Below are the lattice parameter a and formation energy of 9 crystals of space group P3m1 that contain bismuth, all computed with PBE using Quantum ESPRESSO.

| crystal | a (Å) | formation energy (eV/atom) |
|---|---|---|
| AlGaBi2 | 4.5433 | 0.0507 |
| AlIn2Bi3 | 4.7421 | 0.0367 |
| GaInBiP | 4.3011 | 0.0299 |
| NiAuSnBi | 4.2853 | -0.1121 |
| Hg2BiBr | 4.5122 | -0.1130 |
| In2Au2Bi | 4.6832 | -0.1181 |
| AlBiAsP | 3.9776 | -0.1213 |
| PdPtBiSb | 4.2709 | -0.3400 |
| LuBiO3 | 3.6900 | -2.2929 |

A larger lattice parameter a tends to go with a higher formation energy. Not all crystals follow this. In2Au2Bi has a larger lattice parameter a than GaInBiP (4.6832 Å against 4.3011 Å) but a lower formation energy (-0.1181 eV/atom against 0.0299 eV/atom). The lattice parameter a averages 4.5755 Å among the 3 crystals that contain indium and 4.2132 Å among the rest.